For 8 crystals of two elements, the minimum direct gaps were calculated with revPBE in FLEUR MaX-R8.1. The results follow. Relaxation of the structures was done separately, with PBEsol, before the present calculations. Mean atomic mass is determined by the formula and was not calculated.

| crystal | structure | minimum direct gap (eV) | mean atomic mass (u) |
|---|---|---|---|
| AlH3 | R-3c | 2.8 | 8 |
| MgH2 | rutile | 4.7 | 9 |
| TiO2 | P2_1/c | 2.3 | 27 |
| TiO2 | fluorite | 1.9 | 27 |
| HfO2 | P4_2/mnm | 4.1 | 70 |
| RuAs2 | Pnnm | 0.8 | 84 |
| OsSi | P2_13 | 0.6 | 109 |
| OsAs2 | Pnnm | 0.9 | 113 |

The largest minimum direct gap in the table belongs to MgH2 (4.7 eV), the smallest to OsSi (0.6 eV). The mean atomic mass and the minimum direct gap broadly move in opposite directions across the table. An exception is HfO2. With a higher mean atomic mass than TiO2 (P2_1/c) (70 u and 27 u), it has the larger minimum direct gap (4.1 eV and 2.3 eV).